The table below lists 10 films with (11-20) faces with their work function and density of states near the Fermi level, all of them calculated with PBE in CP2K. All crystal structures had been relaxed with PBEsol before these calculations were run.

```
crystal           crystal structure   film  work function (eV)  DOS within 0.2 eV of the Fermi level (states/eV per atom)
Al2CuSiN4(11-20)              P-6m2  7.9 Å                5.15                                                        0.2
CoNiMoSi3(11-20)                R3m  3.8 Å                4.80                                                        1.0
VWCN(11-20)                     R3m  6.0 Å                4.36                                                        0.5
ZrHfCN(11-20)                  P3m1  4.8 Å                3.38                                                        0.6
TiRh(11-20)                 WC type  7.1 Å                3.95                                                        1.5
Al2Ni(11-20)              CdI2 type  5.6 Å                4.46                                                        0.6
NbSiC2(11-20)                   R3m  8.0 Å                3.96                                                        0.3
TaNbN2(11-20)                 P-6m2  7.4 Å                4.05                                                        0.5
PdSe(11-20)               NiAs type  3.8 Å                4.66                                                        1.0
GaCuPtAs(11-20)                P3m1  3.8 Å                4.50                                                        0.5
```

Al2CuSiN4(11-20) comes out with the largest work function in the table, 5.15 eV, while ZrHfCN(11-20) has the smallest, 3.38 eV. If you try to line up the densities of states near the Fermi level against the work functions, no clear pattern comes out for these crystals. Averaged over the 3 crystals that contain carbon, the work function is 3.90 eV. For the remaining ones it is 4.51 eV.